A table of Poisson's ratio, shear modulus and volume per atom for crystals of space group R-3m

Every value in the table below is a calculated one: GPAW was used with PBE to obtain the Poisson's ratio, shear modulus and volume per atom of 6 crystals of space group R-3m.

```
crystal  Poisson's ratio  shear modulus (GPa)  volume per atom (Å³)
Y2MgB6             0.175               130.05                11.351
ZrTa2B6            0.197               214.99                 9.518
Ge2SeS             0.198                46.80                21.268
AlCuO2             0.300                78.01                10.346
ZrHf               0.323                38.77                22.857
SrPbF4             0.325                26.00                17.357
```

At one end of the range is ZrHf, whose volume per atom is largest in the table at 22.857 Å³, and at the other end is ZrTa2B6, whose volume per atom is smallest, at 9.518 Å³. If you sort the table by volume per atom, you will find that a larger volume per atom generally means a lower shear modulus. Look at Y2MgB6 and AlCuO2 to see that the rule is not strict: Y2MgB6 has a larger volume per atom (11.351 Å³ against 10.346 Å³), but a higher shear modulus (130.05 GPa against 78.01 GPa).